# Worked example: band gap, mean nearest-neighbour distance and work function of films that contain antimony

Here we look at 12 films that contain antimony. Their band gap, mean nearest-neighbour distance and work function were calculated with PBE, using SIESTA 5.4.2, and are collected in the table.

| crystal | crystal structure | film | band gap (eV) | mean nearest-neighbour distance (Å) | work function (eV) |
|---|---|---|---|---|---|
| Cu2Sb(100) | – | 8 Å, Cu at the surface | 0.0 | 2.56 | 4.57 |
| Y2SnSb3(001) | – | 9 Å, Y at the surface | 0.0 | 3.06 | 4.02 |
| In2SbAs(11-20) | R-3m | 4.1 Å | 0.0 | 2.74 | 4.56 |
| Zr3PbSb2(001) | – | 8 Å, Pb at the surface | 0.0 | 2.93 | 3.65 |
| MnNiSb(110) | half-Heusler | 10.4 Å | 0.0 | 2.51 | 4.29 |
| MnSb3P(110) | – | 8 Å, P at the surface | 0.0 | 2.52 | 4.71 |
| MnBiSb3(110) | – | 8 Å, Bi at the surface | 0.0 | 2.78 | 4.18 |
| MgZrSb2(11-20) | R-3m | 8.1 Å | 0.0 | 2.88 | 4.23 |
| LuScBiSb(11-20) | – | 9 Å, Bi at the surface | 0.0 | 2.94 | 3.83 |
| ZrSb(001) | – | 8 Å, Sb at the surface | 0.0 | 2.91 | 3.80 |
| BiSb3(0001) | – | 15 Å, Bi at the surface | 0.0 | 2.97 | 3.37 |
| Sn4Sb(001) | – | 8 Å, Sb at the surface | 0.0 | 3.09 | 4.13 |

If we order the crystals by work function, the mean nearest-neighbour distance mostly falls along the list. A case that runs against it is Sn4Sb(001), whose work function of 4.13 eV exceeds the 3.65 eV of Zr3PbSb2(001), while its mean nearest-neighbour distance of 3.09 Å is larger than the value for Zr3PbSb2(001), 2.93 Å.